We run PBE calculations in PySCF 2.15.1 on 8 crystals that contain selenium and collect their minimum direct gaps in the table below. Before these calculations, we relax the crystal structures with a different method, PBEsol. One column is not a calculated result: the mean atomic mass, which we read off the formula.

| crystal | mean atomic mass (u) | minimum direct gap (eV) |
|---|---|---|
| Lu2SeO2 (P-3m1) | 92.18 | 2.248 |
| ZnSe (zinc blende) | 72.18 | 1.385 |
| Bi2Se3 (Pnma) | 130.97 | 0.973 |
| ZnCdSe2 (P3m1) | 83.93 | 0.765 |
| Zn5CdTe5Se (P3m1) | 96.36 | 0.520 |
| Pb6Te2Se3S (P3m1) | 147.28 | 0.419 |
| AlTlSe2 (I4/mcm) | 97.33 | 0.389 |
| Pb2SeS (Pmn2_1) | 131.36 | 0.267 |

Of all these crystals, Pb2SeS shows the smallest minimum direct gap at 0.267 eV, while Lu2SeO2 reaches 2.248 eV, the largest minimum direct gap here. The table shows a clear tendency. Crystals whose minimum direct gap is larger mostly have a mean atomic mass that is lower. One exception shows up with Bi2Se3 and Zn5CdTe5Se: Bi2Se3 has the larger minimum direct gap (0.973 eV against 0.520 eV), and still its mean atomic mass is higher, 130.97 u against 96.36 u.